Results for crystals of three elements: densities of states near the Fermi level

The values of densities of states near the Fermi level shown here for 7 crystals of three elements were obtained from calculations with HSE06, run in the unnamed plane-wave code. The crystal structures used here had been relaxed beforehand with r2SCAN. The mean atomic mass in the table comes from the formula of each crystal rather than from the calculations.

| crystal | mean atomic mass (u) | DOS within 0.2 eV of the Fermi level (states/eV per atom) |
|---|---|---|
| Ga2Cu3Ag (P3m1) | 73.0 | 0.23 |
| Zr2GaSb3 (P-4m2) | 102.9 | 0.29 |
| Mg2TaPt3 (P4/mmm) | 135.8 | 0.33 |
| In3NiPd (P3m1) | 101.9 | 0.25 |
| ZrHf3N4 (I4/mmm) | 85.3 | 0.26 |
| InCuSn2 (P4/mmm) | 103.9 | 0.32 |
| ScRhGe (P-62m) | 73.5 | 0.25 |

- In density of states near the Fermi level, the table spans from Ga2Cu3Ag, at 0.23 states/eV per atom, up to Mg2TaPt3, at 0.33 states/eV per atom.
- Crystals with a higher density of states near the Fermi level tend to have a higher mean atomic mass as well, though not in every case.
- The tendency does not hold for ZrHf3N4 and In3NiPd. Although the density of states near the Fermi level of ZrHf3N4 is higher (0.26 states/eV per atom compared with 0.25 states/eV per atom), its mean atomic mass of 85.3 u is lower than the 101.9 u of In3NiPd.